Below are the maximum gap near the Fermi level, distance to the site's neighbours and substitution energy for 8 point defects in crystals that contain sulfur. I obtained every value from r2SCAN+rVV10 calculations run in the unnamed plane-wave code.

```
crystal    crystal structure                      defect  max. gap near the Fermi level (eV)  mean distance to neighbours (Å)  substitution energy (eV)
PbS                rock salt  Mg-doped, cell of 32 atoms                               0.561                            2.757                    -1.414
InS                     Pnnm  Ga-doped, cell of 32 atoms                               1.498                            2.444                     0.127
WS2                 P6_3/mmc  Nb-doped, cell of 24 atoms                               0.676                            2.439                    -0.867
InCd2AgS4              I-42m  Ti-doped, cell of 40 atoms                               1.250                            2.349                    -1.208
ZnCu2GeS4              I-42m  Ga-doped, cell of 40 atoms                               0.883                            2.279                    -0.915
GaS                 P6_3/mmc  Si-doped, cell of 32 atoms                               1.621                            2.258                     1.969
MgCu2SiS4             Pmn2_1  Ge-doped, cell of 32 atoms                               1.777                            2.233                     1.003
ZrP2S6                P4_2/m   C-doped, cell of 36 atoms                               1.755                            1.826                     2.744
```

The substitution energy ranges from -1.414 eV for Mg-doped PbS to 2.744 eV for C-doped ZrP2S6. I see a general tendency for a larger maximum gap near the Fermi level to go with a higher substitution energy. I note an exception in Ti-doped InCd2AgS4 compared with Nb-doped WS2: its maximum gap near the Fermi level is larger (1.250 eV versus 0.676 eV), while its substitution energy is lower (-1.208 eV versus -0.867 eV). Although Ge-doped MgCu2SiS4 (1.777 eV) and C-doped ZrP2S6 (1.755 eV) are nearly equal in maximum gap near the Fermi level, they differ clearly in substitution energy, with 1.003 eV and 2.744 eV respectively. For the defects, which are neutral, I give energies for atoms exchanged with the pure elements.